The table below lists the lattice parameter b, density, mean nearest-neighbour distance and formation energy of 12 crystals of space group P2/m that contain selenium, all calculated with MACE-MPA-0 in MACE.

```
crystal	b (Å)	density (g/cm³)	mean nearest-neighbour distance (Å)	formation energy (eV/atom)
ScInSeO2	3.45	5.1	2.19	-1.826
TaNbSe5	4.05	5.4	2.46	-0.419
OsMoTe2Se2	3.81	8.8	2.56	-0.087
HfWTe2Se2	3.59	8.3	2.66	-0.539
HfMoTe2Se2	3.66	7.3	2.67	-0.634
Pb4TeSeO2	4.19	9.0	2.68	-0.660
ZrHfNb2Se8	3.91	6.8	2.75	-0.727
Ge4Te2SeS	4.11	5.7	2.83	-0.139
MgZnPb6Se8	4.23	7.4	2.97	-0.602
Sn4Te2SeS	4.39	5.9	3.03	-0.356
Pb4Te2SeS	4.49	7.7	3.12	-0.484
Pb2TeSe	4.53	7.9	3.17	-0.492
```

Of all the crystals listed, Pb2TeSe has the largest lattice parameter b (4.53 Å) and ScInSeO2 the smallest (3.45 Å). As a rule, though not a strict one, the crystals with a larger mean nearest-neighbour distance are also those with a larger lattice parameter b. One exception is HfMoTe2Se2 compared with TaNbSe5. Although the mean nearest-neighbour distance of HfMoTe2Se2 is larger, at 2.67 Å against 2.46 Å, its lattice parameter b of 3.66 Å is smaller than the 4.05 Å of TaNbSe5. The 4 crystals that contain lead have a mean lattice parameter b of 4.36 Å, the others one of 3.87 Å. With one element exchanged for its heavier group partner each time, the lattice parameter b goes up throughout: Ge4Te2SeS 4.11 Å, Sn4Te2SeS 4.39 Å, Pb4Te2SeS 4.49 Å.